**Exercise: elastic constant C44, shear modulus and band gap for a set of crystals that contain oxygen**

In the table, 12 crystals that contain oxygen appear with their elastic constant C44, shear modulus and band gap. Each value was calculated with PBEsol in GPAW. Band gaps from PBEsol are usually underestimated compared with measurements. Calculations of this kind did not show whether all of these crystals can be made, and some of them exist only on paper.

```
crystal                    C44 (GPa)  shear modulus (GPa)  band gap (eV)
TiO2 (fluorite)                32.41                 88.7            1.1
Sr2InPO6 (Fm-3m)               96.21                 97.6            1.4
BaSrHf2O6 (P4/mmm)             83.36                104.2            3.6
LuYSc2O6 (R3)                  61.36                 76.6            4.1
AlSbO4 (I-4)                    9.78                 11.8            3.2
AlInO3 (cubic perovskite)      95.05                 88.7            0.0
HfGeO3 (cubic perovskite)      48.96                 78.0            1.4
WO3 (ReO3 type)                70.20                130.2            0.5
MgSiO3 (R3c)                  144.00                150.3            5.5
MoO3 (ReO3 type)               63.22                115.3            0.0
K3AuO (Pm-3m)                   9.62                 12.6            0.5
KTaO3 (cubic perovskite)       98.39                128.4            2.1
```

Reading down the column, we found the highest shear modulus for MgSiO3 (150.3 GPa) and the lowest shear modulus for AlSbO4 (11.8 GPa). As a rule, though not without exceptions, the crystals with the higher shear modulus were also those with the higher elastic constant C44. This did not hold for WO3 and Sr2InPO6. Although the shear modulus was higher for WO3 (130.2 GPa) than for Sr2InPO6 (97.6 GPa), the elastic constant C44 of WO3 (70.20 GPa) was lower than that of Sr2InPO6 (96.21 GPa).